**Crystals that contain oxygen: band gaps**

The following table presents calculated values of the band gaps for 10 crystals that contain oxygen. The calculations were performed in the unnamed plane-wave code with HISS+SOC. The crystal structures used in these calculations had previously been relaxed with HSE06. The column for the mean atomic mass is derived from the formula of each crystal rather than from the calculations.

```
crystal	structure	mean atomic mass (u)	band gap (eV)
Ba4P2O	Cmce	89.6	1.83
InBiO3	R3c	74.4	4.59
HfO2	P4_2/nmc	70.2	7.16
HfO2	Pnma	70.2	5.79
CdSnO3	R3c	55.8	3.56
BiVO4	I4_1/amd	54.0	4.05
TaGaO4	P2/c	52.4	6.06
Ca2PtO4	Pbam	48.5	3.85
ScZrTaO6	P4_2nm	45.9	5.76
ScGa2InO6	Imm2	39.5	5.09
```

No clear connection between the mean atomic mass and the band gap can be discerned in these data. Of the crystals in the table, HfO2 (P4_2/nmc) has the largest band gap (7.16 eV) and Ba4P2O the smallest (1.83 eV).